Calculated ionisation energy and band gap of 14 films with (11-20) faces that contain selenium (PBE, Quantum ESPRESSO).

\begin{tabular}{lrrrr}
\hline
crystal & crystal structure & film & ionisation energy (eV) & band gap (eV) \\
\hline
SnPbSeS(11-20) & R3m & 4.3 Å & 4.7 & 1.405 \\
Ge2SnTe2Se(11-20) & P3m1 & 4.2 Å & 4.8 & 0.841 \\
Hg5Te2Se2S(11-20) & R3m & 9.0 Å & 5.2 & 0.652 \\
Cd4Te3Se(11-20) & R3m & 4.6 Å & 5.5 & 1.891 \\
ZnHg2SeS2(11-20) & P3m1 & 6.2 Å & 5.7 & 1.153 \\
HgCdSe2(11-20) & P3m1 & 4.4 Å & 5.7 & 1.707 \\
Cd2HgSeS2(11-20) & P3m1 & 4.3 Å & 5.8 & 1.690 \\
CdHgSeS(11-20) & P3m1 & 4.3 Å & 5.8 & 1.748 \\
Cd5Se4S(11-20) & R3m & 4.3 Å & 5.8 & 1.923 \\
Be3Se2S(11-20) & – & 11 Å, S at the surface & 6.0 & 3.125 \\
ZnCdSeS(11-20) & P3m1 & 4.1 Å & 6.1 & 2.481 \\
MgZnSe2(11-20) & P3m1 & 4.1 Å & 6.2 & 2.884 \\
MgZn4SeS4(11-20) & R3m & 3.9 Å & 6.3 & 2.986 \\
MgZnSeS(11-20) & P3m1 & 4.0 Å & 6.4 & 3.095 \\
\hline
\end{tabular}

On the whole, the ionisation energy is higher where the band gap is larger. The trend does not hold for Cd4Te3Se(11-20) and Cd2HgSeS2(11-20). Cd4Te3Se(11-20) has the larger band gap, 1.891 eV against 1.690 eV, but its ionisation energy is lower, 5.5 eV against 5.8 eV. The tendency fails for SnPbSeS(11-20) and Hg5Te2Se2S(11-20) too: although the band gap of SnPbSeS(11-20) (1.405 eV) is larger than that of Hg5Te2Se2S(11-20) (0.652 eV), its ionisation energy (4.7 eV) is lower than that of Hg5Te2Se2S(11-20) (5.2 eV). Be3Se2S(11-20) has the largest band gap (3.125 eV), Hg5Te2Se2S(11-20) the smallest band gap (0.652 eV). The 3 crystals that contain magnesium have a mean band gap of 2.988 eV, the others one of 1.692 eV.